Below we give the minimum direct gaps for 11 crystals that contain selenium, as calculated with r2SCAN+SOC in the unnamed plane-wave code. The crystal structures come from a prior relaxation with HSE06. We obtain the mean atomic mass from the chemical formula, not from the calculations.

| crystal | structure | minimum direct gap (eV) | mean atomic mass (u) |
|---|---|---|---|
| Cd4HgTe4Se | Imm2 | 0.411 | 123.96 |
| InHgPSe | R3m | 0.155 | 106.34 |
| Zn3Hg2Se5 | Imm2 | 0.511 | 99.22 |
| GaCdSbSe | R3m | 0.355 | 95.72 |
| InCdAgSe3 | Cm | 0.197 | 95.34 |
| ZnGaAgSe3 | Cm | 0.529 | 79.98 |
| ScInSe2 | R3m | 1.228 | 79.43 |
| La2SeNF | C2/m | 2.669 | 77.96 |
| Mg2Zn2HgSe5 | I-4m2 | 1.293 | 77.48 |
| Zn4BeTe2Se3 | Imm2 | 1.535 | 76.26 |
| Mg2Zn3TeSe4 | R3m | 0.848 | 68.82 |

The minimum direct gap ranges from 0.155 eV for InHgPSe to 2.669 eV for La2SeNF. A larger minimum direct gap mostly goes with a lower mean atomic mass in this set. La2SeNF and Mg2Zn3TeSe4 illustrate a departure: the minimum direct gap is 2.669 eV for La2SeNF and 0.848 eV for Mg2Zn3TeSe4, but the mean atomic mass of La2SeNF (77.96 u) is higher than that of Mg2Zn3TeSe4 (68.82 u). The 3 crystals that contain cadmium have a mean minimum direct gap of 0.321 eV, and the remaining ones a mean minimum direct gap of 1.096 eV.